Calculated surface energy and mean nearest-neighbour distance of films with (001) faces

Calculated values (LDA, Quantum ESPRESSO 7.5) of the surface energy and mean nearest-neighbour distance are tabulated for 10 films with (001) faces.

```
crystal	crystal structure	film	surface energy (J/m²)	mean nearest-neighbour distance (Å)
GaInBi2(001)	P-4m2	14.2 Å	0.354	2.9535
Pt(001)	fcc	7.8 Å	2.432	2.7119
ZrS(001)	P4/nmm	21.4 Å	0.516	2.5567
VSi2(001)	Fddd	8.3 Å	2.395	2.4342
TiSi2(001)	Cmcm	3.5 Å	2.058	2.4200
PdSi(001)	Pnma	6.0 Å	1.883	2.3915
Sc2AlN3(001)	Cmcm	4.3 Å	1.328	2.0328
YTiO3(001)	Pnma	10.4 Å	1.548	1.9986
MgCuO2(001)	I4_1/amd	6.8 Å	0.608	1.9943
SiO2(001)	P4_12_12	6.9 Å	2.286	1.5736
```

- The mean nearest-neighbour distance ranges from 1.5736 Å for SiO2(001) to 2.9535 Å for GaInBi2(001).
- No tendency linking the surface energy to the mean nearest-neighbour distance can be made out from these values.
- YTiO3(001) (mean nearest-neighbour distance 1.9986 Å, surface energy 1.548 J/m²) and MgCuO2(001) (mean nearest-neighbour distance 1.9943 Å, surface energy 0.608 J/m²) match in the one property but not in the other.